### How point defects in crystals that contain oxygen compare in distance to the site's neighbours and change in volume per atom

What follows are the calculated distance to the site's neighbours and change in volume per atom of 11 point defects in crystals that contain oxygen. The method was PBE, and the program was Quantum ESPRESSO 7.5.

| crystal | crystal structure | defect | mean distance to neighbours (Å) | change in volume (%) |
|---|---|---|---|---|
| VCrO4 | Cmcm | 16.7% Mo | 1.80 | 1.40 |
| La2O3 | P-3m1 | F-doped, +1% biaxial strain in the (0001) plane, cell of 30 atoms | 2.85 | 0.15 |
| GaCuO2 | P6_3/mmc | Mn-doped, cell of 32 atoms | 1.90 | 0.59 |
| IrRu3O8 | Pmmm | 12.5% N | 1.93 | -0.01 |
| KLaTi2O6 | Amm2 | N-doped, cell of 30 atoms | 1.96 | 0.65 |
| MnO2 | P4_2nm | Nb-doped, cell of 36 atoms | 1.97 | 2.80 |
| SnO2 | P4_2/mnm | Fe-doped, cell of 24 atoms | 1.95 | -2.92 |
| MgZn3O4 | Pm | 6.25% N | 2.00 | 0.27 |
| Ba2LiOsO6 | Fm-3m | 25% Sr | 2.85 | -2.30 |
| Sr3PbO | Pm-3m | Cl-doped, cell of 35 atoms | 2.87 | 4.17 |
| MgZnO2 | P3m1 | Cl-doped, cell of 32 atoms | 2.39 | 5.19 |

Cl-doped Sr3PbO has the largest distance to the site's neighbours in the table. The smallest belongs to VCrO4 with 16.7% Mo. There is no clear link between the distance to the site's neighbours and the change in volume per atom in these crystals. The distance to the site's neighbours of Ba2LiOsO6 with 25% Sr is 2.85 Å, and that of Cl-doped Sr3PbO is 2.87 Å. These are nearly the same. The change in volume per atom, -2.30 % against 4.17 %, is clearly not.